Below are 9 films with (110) faces. We calculated their surface energy and mean nearest-neighbour distance with PET-OMat-S, using UPET.

| crystal | crystal structure | film | surface energy (J/m²) | mean nearest-neighbour distance (Å) |
|---|---|---|---|---|
| TiN(110) | rock salt | 7.4 Å | 2.67 | 2.0301 |
| HfC(110) | rock salt | 6.6 Å | 3.28 | 2.1652 |
| Ti3Co2Mo(110) | Fmm2 | 6.4 Å | 2.26 | 2.4432 |
| Al2CuIr(110) | Cmme | 8.7 Å | 1.53 | 2.5244 |
| Mn2WSn(110) | Heusler | 8.6 Å | 1.66 | 2.5566 |
| Al2FeIr(110) | Heusler | 4.1 Å | 1.89 | 2.5592 |
| TiRu(110) | CsCl type | 10.8 Å | 2.52 | 2.6189 |
| ZnSnSb2(110) | I-42d | 6.7 Å | 0.43 | 2.7179 |
| Cs2Te3(110) | Cmc2_1 | 6.9 Å | 0.10 | 3.2066 |

Compare the surface energy and mean nearest-neighbour distance columns. Mostly, where the surface energy is higher, the mean nearest-neighbour distance is smaller. Compare TiRu(110) (surface energy 2.52 J/m², mean nearest-neighbour distance 2.6189 Å) with Al2CuIr(110) (surface energy 1.53 J/m², mean nearest-neighbour distance 2.5244 Å). TiRu(110) has the higher surface energy, yet the larger mean nearest-neighbour distance. Group the crystals by whether they contain titanium. The 3 that do have a mean surface energy of 2.48 J/m². Those that do not have a mean of 1.48 J/m².